# Data for gallium vacancies: calculated maximum shift of a host atom and outward shift of the neighbours

The following data cover 13 gallium vacancies. For each, the table gives the maximum shift of a host atom and outward shift of the neighbours, calculated with PET-OMat-S in UPET.

| crystal | crystal structure | defect | max. shift of a host atom (Å) | mean outward shift of neighbours (Å) |
|---|---|---|---|---|
| Ga3AlAs4 | Pm-3m | Ga vacancy, cell of 31 atoms | 0.11 | 0.088 |
| ScAlGa2N4 | R3m | Ga vacancy (site 2 of 2), +0.8% biaxial strain in the (0001) plane, cell of 31 atoms | 0.12 | 0.111 |
| Sr2GaSbO6 | P4/mbm | Ga vacancy, cell of 39 atoms | 0.15 | 0.117 |
| GaAl3N4 | P3m1 | Ga vacancy, +3% biaxial strain in the (0001) plane, cell of 31 atoms | 0.20 | 0.190 |
| Al3Ga2As3P2 | Cm | Ga vacancy (next to 1 As and 3 P), cell of 29 atoms | 0.21 | −0.083 |
| Ga5InN6 | P3m1 | Ga vacancy (site 5 of 5), cell of 35 atoms | 0.31 | 0.274 |
| GaSb | zinc blende | Ga vacancy, cell of 31 atoms | 0.31 | −0.314 |
| AlGa3O6 | Cm | Ga vacancy (site 1 of 3), cell of 29 atoms | 0.34 | 0.174 |
| Ga4InSb5 | R3m | Ga vacancy (site 1 of 4), cell of 29 atoms | 0.37 | −0.242 |
| Ga2InAs3 | P3m1 | Ga vacancy (site 2 of 2), cell of 23 atoms | 0.40 | −0.168 |
| GaF3 | R-3c | Ga vacancy, cell of 31 atoms | 0.57 | −0.024 |
| AlGa3B2P6 | Cm | Ga vacancy (site 1 of 2), cell of 35 atoms | 0.66 | −0.297 |
| ScZnGaO4 | R3m | Ga vacancy, cell of 27 atoms | 0.84 | 0.225 |

Sorting the table by the maximum shift of a host atom leaves the outward shift of the neighbours without any clear pattern. For the 3 crystals that contain nitrogen, the mean outward shift of the neighbours comes to 0.192 Å. The remaining crystals give a mean of −0.052 Å. The outward shift of the neighbours ranges from −0.314 Å for the Ga vacancy in GaSb to 0.274 Å for the Ga vacancy in Ga5InN6.